The table lists the minimum direct gap and effective hole mass of 6 sheets that contain selenium, calculated with r2SCAN+D3(BJ) in VASP. All structures used here had previously been relaxed with PBE+D3(BJ).

| crystal | form | minimum direct gap (eV) | hole mass (mₑ) |
|---|---|---|---|
| AlGaIn2Te2Se2 | single layer | 1.60 | 0.3 |
| Sn4Se5S3 | 2 layers | 1.11 | 0.3 |
| GeSn2Se4S2 | 2 layers | 0.54 | 0.4 |
| Bi2Se3 | single layer | 1.57 | 0.7 |
| Sb2Se3 | 2 layers | 1.12 | 0.7 |
| Bi2Sb4Te3Se6 | single layer | 1.31 | 1.1 |

No clear relation between the effective hole mass and the minimum direct gap can be seen in this table.